I used the unnamed code with PBE to calculate the elastic constant C13 and shear modulus for 18 crystals of four elements. The table gives the values I obtained.

| crystal | structure | C13 (GPa) | shear modulus (GPa) |
|---|---|---|---|
| CsAu3PCl | P3m1 | 6.24 | 3.31 |
| MgZnCdTe3 | P3m1 | 23.39 | 14.88 |
| Hg2PbSe2S | P-3m1 | 42.58 | 16.12 |
| KBa4Sb3O | I4/mcm | 15.47 | 16.48 |
| ZnCdSeS | P3m1 | 34.80 | 20.24 |
| AlGaAg2S4 | I-4 | 52.99 | 21.21 |
| CaAg2IN | P4/mmm | 41.75 | 22.36 |
| Be3Cd3Se5S | P3m1 | 35.58 | 22.79 |
| TiZnCS | R3m | 31.43 | 27.66 |
| Hf2Sn2PI | P4mm | 50.02 | 31.33 |
| Al2InSbP2 | P3m1 | 31.65 | 33.56 |
| NbRuPb2O6 | P4/mmm | 99.17 | 62.49 |
| ZrTiInN | P-6m2 | 88.22 | 82.00 |
| Ti2Mo2CN | I-4m2 | 121.65 | 89.78 |
| HfNbCrN3 | P3m1 | 123.50 | 97.67 |
| V2MnCoP2 | R3m | 128.96 | 101.93 |
| TiNb3C2N2 | P-6m2 | 152.01 | 123.68 |
| La2YAl3O9 | P4/mmm | 121.75 | 129.48 |

When I compared the shear modulus with the elastic constant C13, a higher shear modulus was most of the time linked to a higher elastic constant C13. An example that breaks the pattern is TiZnCS compared with Hg2PbSe2S. Its shear modulus (27.66 GPa) is higher than that of Hg2PbSe2S (16.12 GPa), and still its elastic constant C13 (31.43 GPa) is lower than the 42.58 GPa of Hg2PbSe2S.

Al2InSbP2 is another exception: its shear modulus is higher than that of AlGaAg2S4 (33.56 GPa against 21.21 GPa), but its elastic constant C13 is lower (31.65 GPa against 52.99 GPa). The shear modulus ranges from 3.31 GPa for CsAu3PCl to 129.48 GPa for La2YAl3O9. I split the table into the 3 crystals that contain niobium and the rest. The first group has a mean shear modulus of 94.61 GPa, the second one of 42.21 GPa. Whether all of these crystals can be made is not something calculations of this kind can show, and some are known only on paper.